For 12 crystals that contain nitrogen, I calculated the density and volume per atom with PET-MAD-S 1.6, using UPET. The values are collected below. For clarity, the mean atomic mass is derived from the formula and is not a calculated result.

| crystal | structure | density (g/cm³) | mean atomic mass (u) | volume per atom (Å³) |
|---|---|---|---|---|
| YAl2N3 | Cmc2_1 | 4.11 | 30.82 | 12.4 |
| Y2Al5N7 | R-3m | 4.86 | 29.34 | 10.0 |
| ZrHfSi3GeN8 | Pm | 5.14 | 38.48 | 12.4 |
| VN | P-62m | 5.82 | 32.47 | 9.3 |
| AlIn3Sb2N2 | Pmm2 | 6.06 | 80.37 | 22.0 |
| YAl3In2N6 | P3m1 | 6.24 | 40.29 | 10.7 |
| GaIn2N3 | Cm | 6.72 | 56.90 | 14.1 |
| Sc3HfN4 | Pm-3m | 6.77 | 46.17 | 11.3 |
| Nb2CN | Cmmm | 7.88 | 52.96 | 11.2 |
| NbWCN | Pmma | 11.90 | 75.69 | 10.6 |
| TaWMo2N4 | Pmm2 | 12.38 | 76.59 | 10.3 |
| WMoN2 | P6_3/mmc | 12.67 | 76.95 | 10.1 |

Of the crystals listed, AlIn3Sb2N2 has the largest volume per atom, at 22.0 Å³, while VN has the smallest, at 9.3 Å³. I see no clear relation between the volume per atom and the mean atomic mass in this table. With volumes per atom of 10.0 Å³ and 10.1 Å³, Y2Al5N7 and WMoN2 hardly differ in this respect, whereas their mean atomic masses of 29.34 u and 76.95 u do. Of the crystals listed, 3 contain indium. Their mean volume per atom is 15.6 Å³, while the others have a mean of 10.8 Å³.